### Calculated bulk modulus and elastic constant C33 of crystals that contain nickel

The table lists bulk modulus and elastic constant C33 for 19 crystals that contain nickel. All values were calculated with PET-OMat-S in UPET 0.3.1.

| crystal | structure | bulk modulus (GPa) | C33 (GPa) |
|---|---|---|---|
| NiRu | P4/mmm | 244 | 317.70 |
| Ni3Pt3Si2Ge | P-6 | 191 | 224.45 |
| CoNiRu | I4mm | 187 | 249.66 |
| Al4NiPtRu2 | R-3m | 186 | 332.70 |
| CoNiPd | P3m1 | 182 | 333.97 |
| NbZn2Ni9 | P4/mmm | 181 | 236.03 |
| MnNi | CsCl type | 162 | 182.82 |
| Mn4FeNi5 | P4/mmm | 150 | 189.20 |
| CoNiPtSi3 | R3m | 148 | 145.22 |
| AlNiCu3 | R3m | 141 | 250.56 |
| Ni2Cu3AgSn2 | R3m | 120 | 185.23 |
| InNi3Bi | P-6m2 | 111 | 212.59 |
| Li4NiRu3O8 | R-3m | 109 | 195.94 |
| NiCuAg4Sn2 | P-4m2 | 86 | 88.00 |
| Al7Ni | P-6m2 | 84 | 117.18 |
| In2Ni2Bi | P3m1 | 71 | 70.73 |
| Y2MnNiPb2 | P-4m2 | 69 | 118.83 |
| Ni2BiBr | P-4m2 | 53 | 133.29 |
| Ga2NiSe4 | I-42m | 31 | 43.73 |

The elastic constant C33 ranges from 43.73 GPa for Ga2NiSe4 to 333.97 GPa for CoNiPd. A higher bulk modulus tends to go with a higher elastic constant C33. This is a tendency, not a strict rule. The tendency does not hold for MnNi and InNi3Bi. Here MnNi has the higher bulk modulus, 162 GPa against 111 GPa, but a lower elastic constant C33, 182.82 GPa against 212.59 GPa. Another case is CoNiPtSi3 compared with Li4NiRu3O8. CoNiPtSi3 has the higher bulk modulus of the two, 148 GPa, while Li4NiRu3O8 has 109 GPa. However, the elastic constant C33 of CoNiPtSi3 is 145.22 GPa, which is lower than the value for Li4NiRu3O8, 195.94 GPa.